This table gives calculated mean nearest-neighbour distance and density of 9 crystals of two elements. The calculations were done with LDA in CP2K 2026.2. The mean atomic masses were not computed but derived from the formulas.

```
crystal             mean nearest-neighbour distance (Å)  mean atomic mass (u)  density (g/cm³)
InHg (R-3m)                                      2.9786                   158           10.996
VSe (rock salt)                                  2.5709                    65            6.347
InP (P4/nmm)                                     2.6633                    73            5.761
InSe (zinc blende)                               2.7720                    97            4.907
LaB6 (Pm-3m)                                     1.8391                    29            4.901
CuS (P6_3mc)                                     2.2026                    48            4.803
Sc2Se3 (R-3m)                                    2.6106                    65            4.797
TiGe (zinc blende)                               2.4632                    60            4.348
Si6O (P-31m)                                     2.2333                    26            3.271
```

In general, the mean atomic mass increases with the density, though not in every case. The trend does not always hold. VSe has a higher density than InSe (6.347 g/cm³ against 4.907 g/cm³), yet its mean atomic mass is lower: 65 u compared with 97 u. Volume per atom explains why InSe is less dense than VSe despite its heavier atoms: 32.793 Å³ for InSe against 16.993 Å³ for VSe. Density equals mean atomic mass over volume per atom, so the volume difference decides the comparison. The density ranges from 3.271 g/cm³ for Si6O to 10.996 g/cm³ for InHg.